I ran HSE06 calculations in the unnamed code for 11 point defects in crystals that contain barium, and the table below gives the distance to the site's neighbours and gap between filled and empty levels that came out of them.

```
crystal	crystal structure	defect	mean distance to neighbours (Å)	gap between filled and empty levels (eV)
BaTiO3	P4mm	25% Sr	2.8039	3.380
BaMoO4	I4_1/a	Ti-doped, cell of 24 atoms	1.8302	2.178
Ba2LaRuO6	R-3	Se-doped, cell of 30 atoms	2.4722	1.463
BaYAgTe3	Cmcm	Sr-doped, cell of 36 atoms	3.6574	1.408
BaSrCa2Sb2O	I4mm	S-doped, cell of 35 atoms	2.7147	1.250
BaSi2	Pnma	3.12% Cl	3.1354	0.740
BaNiO2	Cmcm	25% Al	1.8398	0.000
BaAgSeF	P4/nmm	Rb-doped, cell of 32 atoms	2.8206	0.000
BaScCuSe3	Cmcm	25% Pb	2.8120	0.000
BaO	NiAs type	4.17% Br	3.0842	0.000
BaCuN	C2/c	O-doped, cell of 36 atoms	1.8756	0.000
```

In this set of crystals, knowing the gap between filled and empty levels tells you little about the distance to the site's neighbours.